### Results for point defects in crystals that contain titanium: maximum shift of a host atom and density of states near the Fermi level

For 7 point defects in crystals that contain titanium, the maximum shift of a host atom and density of states near the Fermi level were calculated with VASP at the LDA level. The results are given in the table.

| crystal | crystal structure | defect | max. shift of a host atom (Å) | DOS within 0.4 eV of the Fermi level (states/eV per atom) |
|---|---|---|---|---|
| TiTaAl6 | Cmmm | N interstitial, cell of 33 atoms | 0.10 | 0.31 |
| Hf2TiAlC4 | Pmmm | Hf vacancy, cell of 31 atoms | 0.07 | 0.35 |
| HfTiSi2 | Pmc2_1 | Ti interstitial, cell of 33 atoms | 0.73 | 0.39 |
| TiMoN2 | P-3m1 | Mo vacancy, cell of 35 atoms | 0.23 | 0.41 |
| Ti2NiRuSi2 | R-3m | Si-on-Ni antisite, cell of 24 atoms | 0.16 | 0.55 |
| Ti4CN | Cmmm | Ti vacancy (next to 1 C and 2 N), cell of 23 atoms | 0.12 | 0.71 |
| TiMnCo2 | Heusler | Ti-on-Mn antisite, cell of 32 atoms | 0.06 | 0.79 |

Among the crystals listed, the maximum shift of a host atom is largest for the Ti interstitial in HfTiSi2, at 0.73 Å, and smallest for the Ti-on-Mn antisite in TiMnCo2, at 0.06 Å. No clear relation between the density of states near the Fermi level and the maximum shift of a host atom is apparent in this table.